## Calculated distance to the site's neighbours and maximum atomic spin moment of point defects in crystals that contain hafnium

Below are calculated values for 6 point defects in crystals that contain hafnium. The table gives the distance to the site's neighbours and maximum atomic spin moment, computed with PBE+D3(BJ) in the unnamed plane-wave code.

```
crystal	crystal structure	defect	mean distance to neighbours (Å)	max. spin moment of an atom (μB)
ZrHfS4	P-3m1	Nb-doped, cell of 54 atoms	2.48	0.26
ZrHf2Se5S	P3m1	Nb-doped, cell of 63 atoms	2.62	0.34
HfNCl	R-3m	25% O, +1.6% biaxial strain in the (0001) plane	2.43	0.35
ZrHfBr8	P2	Se-doped, cell of 40 atoms	2.51	0.45
HfTiCl8	P2	Se-doped, cell of 30 atoms	2.66	0.47
HfSnS4	P-3m1	V-doped, cell of 24 atoms	2.41	0.86
```

The distance to the site's neighbours ranges from 2.41 Å for V-doped HfSnS4 to 2.66 Å for Se-doped HfTiCl8. The data give no clear trend between the maximum atomic spin moment and the distance to the site's neighbours.